This entry records calculated change in volume per atom, substitution energy and distance to the site's neighbours for 14 tin-doped crystals. All values were obtained with PET-OMAD-S as implemented in UPET.

| crystal | crystal structure | defect | change in volume (%) | substitution energy (eV) | mean distance to neighbours (Å) |
|---|---|---|---|---|---|
| MgSc6CdC2 | Fm-3m | Sn-doped, cell of 40 atoms | -0.55 | -2.7 | 3.1695 |
| Nb3In | Pm-3n | Sn-doped, cell of 32 atoms | -0.03 | -0.8 | 2.9345 |
| SrPd2As2 | I4/mmm | Sn-doped, cell of 25 atoms | 1.91 | 0.1 | 2.6718 |
| SiGe | Imm2 | Sn-doped, cell of 32 atoms | 1.49 | 0.3 | 2.5631 |
| PdSi | P2_13 | Sn-doped, cell of 32 atoms | 2.11 | 0.4 | 2.8662 |
| MgAl3 | Cmmm | Sn-doped, cell of 32 atoms | 0.84 | 0.5 | 2.9551 |
| Al2Ni | CdI2 type | Sn-doped, cell of 27 atoms | 2.54 | 0.9 | 2.5738 |
| InP | Imm2 | Sn-doped, −1.2% biaxial strain in the (110) plane, cell of 32 atoms | 1.23 | 1.6 | 2.7085 |
| ZrTiAs2 | P-6m2 | Sn-doped, cell of 32 atoms | 1.26 | 1.6 | 2.8630 |
| Ga2O3 | R-3c | Sn-doped, cell of 40 atoms | 1.91 | 1.7 | 2.0756 |
| Al5GaAs6 | Pmm2 | Sn-doped, cell of 24 atoms | 2.46 | 1.8 | 2.5920 |
| NbP | Imm2 | Sn-doped, −3% biaxial strain in the (100) plane, cell of 36 atoms | 1.16 | 3.4 | 2.6437 |
| ScInCu2O4 | P-3m1 | Sn-doped, cell of 32 atoms | 1.20 | 6.0 | 2.1222 |
| B | R-3m | Sn-doped, cell of 48 atoms | 5.26 | 6.1 | 2.1365 |

There is a general tendency for the distance to the site's neighbours to be smaller in crystals whose substitution energy is higher. Comparing Sn-doped InP with Sn-doped SiGe gives a counterexample. The substitution energy is higher for Sn-doped InP (1.6 eV against 0.3 eV), while the distance to the site's neighbours is larger (2.7085 Å against 2.5631 Å). Another exception concerns Sn-doped MgAl3 and Sn-doped SrPd2As2. Of the two, Sn-doped MgAl3 has the higher substitution energy, 0.5 eV as opposed to 0.1 eV. Its distance to the site's neighbours, however, is larger than that of Sn-doped SrPd2As2, at 2.9551 Å against 2.6718 Å. The substitution energy ranges from -2.7 eV for Sn-doped MgSc6CdC2 to 6.1 eV for Sn-doped B.

Only neutral defects are considered, and the pure elements serve as the reservoir for the atoms exchanged.